## Calculated elastic constant C13 and volume per atom of crystals of space group P3m1

For 21 crystals of space group P3m1, the table gives the elastic constant C13 and volume per atom, as calculated with MACE-MPA-0 in MACE.

| crystal | C13 (GPa) | volume per atom (Å³) |
|---|---|---|
| AlGa2BN4 | 91.6 | 9.97 |
| Nb2Si3C5 | 122.5 | 11.97 |
| Co11Pd3 | 104.1 | 12.03 |
| Al3CoNiCu | 91.2 | 12.15 |
| Al5InPN5 | 101.4 | 12.78 |
| HfVC | 86.5 | 13.49 |
| Al3PN2 | 91.6 | 13.55 |
| GaInN2 | 65.0 | 13.83 |
| NiIrRuSi6 | 151.7 | 14.82 |
| Al3CoAg | 76.7 | 15.48 |
| In2Co3Cu3Ag3Pd | 63.4 | 16.71 |
| HfHgCO | 87.1 | 16.73 |
| Si20SnC3 | 51.4 | 18.43 |
| PtSnPbC | 44.2 | 21.51 |
| AlGa2AsP2 | 46.3 | 21.69 |
| Al2Ga3InP6 | 46.9 | 21.77 |
| Mg3HgSeS3 | 35.9 | 25.22 |
| AlBiAsP | 35.6 | 26.93 |
| Mn3CdSe4 | 30.2 | 27.51 |
| YGaAs2 | 43.5 | 28.71 |
| Al2Ga3InSb6 | 26.6 | 30.84 |

Range of the elastic constant C13: from 26.6 GPa for Al2Ga3InSb6 to 151.7 GPa for NiIrRuSi6. Crystals with a higher elastic constant C13 mostly have a smaller volume per atom. This does not hold for NiIrRuSi6 and Al3CoNiCu. The elastic constant C13 of NiIrRuSi6, 151.7 GPa, exceeds the 91.2 GPa of Al3CoNiCu, but the volume per atom of NiIrRuSi6 is larger: 14.82 Å³ against 12.15 Å³.

These calculations do not show whether all of these crystals can be made. Some of them exist only on paper.